### Exercise: volume per atom, formation energy, band gap and density for crystals of space group P1 that contain sulfur

The table lists the volume per atom, formation energy, band gap and density of 10 crystals of space group P1 that contain sulfur. All values were calculated with r2SCAN in the unnamed plane-wave code.

```
crystal         volume per atom (Å³)  formation energy (eV/atom)  band gap (eV)  density (g/cm³)
In2Cu2TeSeS2                  24.164                       -0.51           0.00             5.39
Zr4Se5S3                      22.490                       -1.57           0.76             5.27
Zn3Cd8HgSe10S2                26.700                       -0.74           1.10             5.57
Pb2BiSb3S6O6                  19.482                       -0.76           0.84             6.05
AlInCu2SeS3                   20.513                       -0.77           1.03             4.49
Zn4Cd8Te4Se5S3                27.763                       -0.70           1.15             5.39
Li8Se3SO16                    12.508                       -1.68           5.08             2.75
AlGaCu2SeS3                   19.229                       -0.81           1.51             4.31
InCuSeS                       22.877                       -0.57           0.00             5.25
AlTlCu2SeS3                   21.023                       -0.61           0.28             5.27
```

In2Cu2TeSeS2 has the highest formation energy in the table, -0.51 eV/atom. The lowest formation energy belongs to Li8Se3SO16, with -1.68 eV/atom. As a rule, the formation energy is lower in the crystals whose band gap is larger. The rule is not strict. The trend fails for Zn4Cd8Te4Se5S3 and Zr4Se5S3. Their band gap values are 1.15 eV and 0.76 eV. Their formation energy values are -0.70 eV/atom and -1.57 eV/atom. The formation energy of Zn4Cd8Te4Se5S3 is higher, although its band gap is larger.